Computed densities of states near the Fermi level of crystals that contain molybdenum

The table lists the densities of states near the Fermi level of 10 crystals that contain molybdenum, calculated with AM05 in VASP. The calculations start from structures previously relaxed with PBE. The column of mean atomic mass is determined by the formula, not by the calculations.

```
crystal             mean atomic mass (u)  DOS within 0.2 eV of the Fermi level (states/eV per atom)
Zr2MoN3 (P-3m1)                       53                                                        0.5
TiMoSi4 (F222)                        43                                                        0.4
MoC (WC type)                         54                                                        0.2
La2MoSbSe2 (P-4m2)                   109                                                        0.9
MoSi2 (I4/mmm)                        51                                                        0.1
LaMnTlMoO6 (F-43m)                    59                                                        0.4
K2OsMoO6 (P4/mmm)                     46                                                        0.3
NbMo (Cmmm)                           94                                                        0.6
W3Mo5 (Im-3m)                        129                                                        0.6
Ni4Mo (I4/m)                          66                                                        1.1
```

Ni4Mo has the highest density of states near the Fermi level in the table, and MoSi2 has the lowest density of states near the Fermi level. Crystals with a higher density of states near the Fermi level tend to have a higher mean atomic mass as well. The trend does not hold for TiMoSi4 and MoC. Although the density of states near the Fermi level of TiMoSi4 is higher (0.4 states/eV per atom compared with 0.2 states/eV per atom), its mean atomic mass is lower, at 43 u against 54 u.